**Calculated maximum shift of a host atom and defect formation energy of point defects in crystals that contain sulfur**

Here we have calculated the maximum shift of a host atom and defect formation energy for 10 point defects in crystals that contain sulfur, using PET-MAD-S 1.6+D3(BJ) as the method and UPET as the program, and collected the results in a table.

\begin{tabular}{lrrrr}
\hline
crystal & crystal structure & defect & max. shift of a host atom (Å) & defect formation energy (eV) \\
\hline
Ga2SeS & P3m1 & S-on-Se antisite (site 1 of 2), cell of 32 atoms & 0.029 & -0.348 \\
GeSnSe3S & P3m1 & Ge interstitial, cell of 25 atoms & 0.316 & 0.241 \\
BaS3 & P-42\_1m & Ba vacancy, cell of 31 atoms & 0.174 & 0.703 \\
Mo4Te3S5 & Cm & Te-on-S antisite (site 5 of 5), cell of 24 atoms & 0.227 & 1.156 \\
SnS2 & – & Sn-on-S antisite, sheet, cell of 36 atoms & 0.634 & 1.452 \\
ZnHgSeS & P3m1 & Zn vacancy (next to 3 S and 1 Se), cell of 31 atoms & 0.146 & 3.374 \\
WMoSe2S2 & P3m1 & S vacancy (next to 3 Mo), cell of 23 atoms & 0.047 & 3.446 \\
WMoS4 & P-6m2 & S vacancy (next to 3 W), cell of 23 atoms & 0.052 & 3.733 \\
MgSc2S4 & spinel & Mg vacancy, cell of 27 atoms & 0.074 & 5.806 \\
TiS3 & P2\_1/m & Ti vacancy, −1\% biaxial strain in the (001) plane, cell of 31 atoms & 0.232 & 7.037 \\
\hline
\end{tabular}

If we sort the table by defect formation energy, the Ti vacancy in TiS3 comes out on top with 7.037 eV, and the S-on-Se antisite in Ga2SeS sits at the bottom with −0.348 eV. The defect formation energy and the maximum shift of a host atom do not seem to follow each other in any clear way for the crystals listed. In this example the defects carry no charge, and their energies are for atoms exchanged with the pure elements.